### Point defects in crystals that contain antimony: distance to the site's neighbours and change in volume per atom

For 16 point defects in crystals that contain antimony I have computed the distance to the site's neighbours and change in volume per atom with r2SCAN, using VASP 6.6.1. The results are collected in the table below.

| crystal | crystal structure | defect | mean distance to neighbours (Å) | change in volume (%) |
|---|---|---|---|---|
| Zr5Sb4 | P6_3/mcm | 10% Hf | 3.00 | -0.3 |
| LiZnSb | half-Heusler | Sn-doped, cell of 24 atoms | 2.71 | -0.3 |
| Al2SbAs | P-4m2 | Sn-doped, cell of 32 atoms | 2.78 | 1.8 |
| Y4Sb2S3 | P-6m2 | 16.7% Ge | 2.99 | -0.7 |
| Al2InSbAs2 | P3m1 | 25% Se | 2.68 | -1.3 |
| GaInSb2 | R3m | Pb-doped, cell of 28 atoms | 2.91 | 1.7 |
| Pt7Sb | Fm-3m | 25% In | 2.82 | -0.2 |
| Ga2In2Sb3P | R3m | 25% Pb | 2.79 | 5.3 |
| WMoSb2P2 | Cm | 12.5% Te | 2.73 | 0.3 |
| Mg3Sb2 | P-3m1 | Ge-doped, cell of 30 atoms | 2.74 | -1.3 |
| AlBSbN | R3m | 25% Zn | 2.16 | 0.7 |
| AlIn2Sb2As | P3m1 | Se-doped, cell of 24 atoms | 2.71 | -0.6 |
| AlGa3In2Sb6 | Cm | Se-doped, cell of 24 atoms | 2.70 | -0.1 |
| Ti3Sb | Pm-3n | P-doped, cell of 32 atoms | 2.74 | -1.9 |
| GaInSbAs | R3m | Sn-doped, cell of 28 atoms | 2.74 | 0.9 |
| Nb3Sb | Pm-3n | Zr-doped, cell of 32 atoms | 3.09 | 0.8 |

The change in volume per atom gives little indication of the distance to the site's neighbours here. The two do not appear to be related in any clear way. No crystal in the table exceeds Zr-doped Nb3Sb in distance to the site's neighbours (3.09 Å), and none falls below AlBSbN with 25% Zn (2.16 Å).